Table of band gap and ionisation energy for films with (11-20) faces

Listed below are 7 films with (11-20) faces with their band gap and ionisation energy. These are calculated values, obtained with LDA in SIESTA.

```
crystal          crystal structure                   film  band gap (eV)  ionisation energy (eV)
NaBiF4(11-20)                 R-3m                  4.0 Å          4.229                     6.9
LiNbO3(11-20)                  R3c                  5.1 Å          3.487                     6.9
Zn2CdSe3(11-20)               P3m1                  8.1 Å          1.907                     6.0
GeTe(11-20)                    R3m                  8.4 Å          0.671                     4.9
Ge3Sn(11-20)                   R3m        6.4 Å, H-capped          1.036                     4.7
CaPbTeS(11-20)                   –  9 Å, S at the surface          1.446                     4.7
Bi(11-20)                     R-3m                  6.8 Å          0.166                     4.5
```

Crystals with a larger band gap tend, on the whole, to have a higher ionisation energy as well. For CaPbTeS(11-20) and GeTe(11-20) the tendency is reversed. The band gap is 1.446 eV for CaPbTeS(11-20) and 0.671 eV for GeTe(11-20), while the ionisation energy is 4.7 eV and 4.9 eV, so that the ionisation energy of CaPbTeS(11-20) is lower despite its larger band gap.